Calculated values of shortest interatomic distances are tabulated for 9 crystals that contain yttrium. The method is PBEsol and the unnamed program. The mean atomic mass column is obtained from the formula, not from the calculations.

```
crystal,structure,shortest distance (Å),mean atomic mass (u)
YC2,I4/mmm,1.300,37.64
Cs2YAgCl6,Fm-3m,2.606,67.53
YPd2B2C,I4/mmm,1.475,55.90
YCo3B2,P6/mmm,2.064,47.89
YB12,Fm-3m,1.712,16.82
Y2S3,tetradymite,2.585,54.80
YZnPO,R-3m,2.237,50.31
YMn6Sn6,P6/mmm,2.686,86.98
YAs,zinc blende,2.767,81.91
```

There is a general tendency for the shortest interatomic distance to increase with the mean atomic mass. The tendency does not hold for YPd2B2C and YCo3B2. Although YPd2B2C has the higher mean atomic mass of the two (55.90 u, 47.89 u), its shortest interatomic distance of 1.475 Å is smaller than the 2.064 Å of YCo3B2. The largest shortest interatomic distance belongs to YAs (2.767 Å) and the smallest to YC2 (1.300 Å).